The values in the table below are the density of states near the Fermi level and mean nearest-neighbour distance of 17 crystals of space group P3m1, calculated with r2SCAN+rVV10 using VASP. The mean atomic mass follows from the formula of each crystal and is not one of the calculated results.

| crystal | mean atomic mass (u) | DOS within 0.2 eV of the Fermi level (states/eV per atom) | mean nearest-neighbour distance (Å) |
|---|---|---|---|
| Ti5TaC4 | 46.83 | 0.3 | 2.108 |
| MoSnS4 | 57.15 | 0.2 | 2.490 |
| Zr3CoNi2Si3 | 59.36 | 0.5 | 2.455 |
| Nb2TeS3 | 68.27 | 1.0 | 2.528 |
| Fe2CoPd | 69.26 | 0.6 | 2.511 |
| SiSn | 73.40 | 0.1 | 2.519 |
| HfMoTeS3 | 83.04 | 0.5 | 2.535 |
| Sn2TeSeS2 | 84.69 | 0.2 | 2.683 |
| NbPtSe2S2 | 85.01 | 0.4 | 2.486 |
| TaSn2Se4S2 | 88.71 | 0.3 | 2.615 |
| ZrWSe4 | 98.49 | 0.3 | 2.618 |
| WSnSe4 | 103.07 | 0.2 | 2.623 |
| Hf2TeSeS2 | 104.61 | 0.1 | 2.616 |
| HfMoTeSe3 | 106.49 | 0.3 | 2.639 |
| TaMoTe2Se2 | 115.01 | 0.5 | 2.634 |
| Ge2SnPbTe5 | 123.24 | 0.4 | 2.935 |
| TaWMo | 153.58 | 0.4 | 2.755 |

No crystal in the table has a mean nearest-neighbour distance above that of Ge2SnPbTe5, which is 2.935 Å, or below that of Ti5TaC4, which is 2.108 Å. The mean atomic mass and the mean nearest-neighbour distance broadly go together here, so that a higher mean atomic mass usually comes with a larger mean nearest-neighbour distance. An example that does not follow the pattern is Hf2TeSeS2, whose mean atomic mass of 104.61 u exceeds the 84.69 u of Sn2TeSeS2, while the mean nearest-neighbour distance of Hf2TeSeS2 (2.616 Å) is smaller than that of Sn2TeSeS2 (2.683 Å).